Crystals of four elements: elastic constant C12, band gap and elastic constant C13

The table below gathers 12 crystals of four elements and gives their elastic constant C12, band gap and elastic constant C13, all calculated with PBEsol in VASP.

| crystal | structure | C12 (GPa) | band gap (eV) | C13 (GPa) |
|---|---|---|---|---|
| YTaGe2O8 | I-4 | 170 | 3.39 | 134.2 |
| K4SrSe2I2 | P4/mmm | 15 | 1.75 | 9.1 |
| AlGaCu2O4 | P-3m1 | 83 | 1.37 | 102.5 |
| Sr2TiPbO6 | P4mm | 99 | 0.78 | 78.8 |
| AlGaTlP3 | P3m1 | 46 | 0.51 | 39.8 |
| Li5GaTeN2 | P4/mmm | 15 | 0.43 | 22.6 |
| GePbSeS | R3m | 29 | 0.17 | 34.9 |
| AlIn5As3N3 | P3m1 | 57 | 0.00 | 52.4 |
| Ga2SbAsN2 | P3m1 | 103 | 0.00 | 41.9 |
| HfTaWC3 | I4mm | 273 | 0.00 | 129.0 |
| SrMg2ZnIn | I4mm | 38 | 0.00 | 34.6 |
| TaW2CN2 | P-6m2 | 213 | 0.00 | 204.2 |

There is a general trend linking the two properties. Crystals whose elastic constant C13 is higher mostly have an elastic constant C12 that is higher too. AlGaCu2O4 and Ga2SbAsN2 go against the tendency: AlGaCu2O4 has the higher elastic constant C13 of the two (102.5 GPa against 41.9 GPa), while its elastic constant C12 is lower (83 GPa against 103 GPa). Averaged over the 3 crystals that contain tantalum, the elastic constant C12 comes to 219 GPa. The remaining crystals average 54 GPa. With PBEsol, calculated band gaps tend to come out smaller than those found in measurements.